## Crystals that contain fluorine: band gap and formation energy

GPAW calculations with r2SCAN give the band gap and formation energy of the 8 crystals that contain fluorine listed here. Mean atomic masses derive from the chemical formulas, not from the calculations.

| crystal | mean atomic mass (u) | band gap (eV) | formation energy (eV/atom) |
|---|---|---|---|
| SrHF (P4/nmm) | 36 | 3.27 | -2.43 |
| VTlAgF6 (F-43m) | 53 | 0.00 | -2.42 |
| KAlAgF5 (Pmmm) | 34 | 3.76 | -2.97 |
| Cs2SeBrF6 (Fm-3m) | 54 | 0.00 | -2.04 |
| Cs4MnNi3F12 (R-3m) | 50 | 2.35 | -2.67 |
| NiAuF6 (P-3) | 46 | 0.00 | -1.43 |
| Na3ScF6 (P2_1/c) | 23 | 7.92 | -3.51 |
| NaBiF4 (R-3m) | 51 | 4.99 | -2.67 |

The formation energy is highest for NiAuF6, at -1.43 eV/atom, and lowest for Na3ScF6, at -3.51 eV/atom. Band gap and formation energy tend to move in opposite directions across the table. Counter to this, the formation energy of SrHF (-2.43 eV/atom) is higher than that of Cs4MnNi3F12 (-2.67 eV/atom), although SrHF has the larger band gap (3.27 eV against 2.35 eV).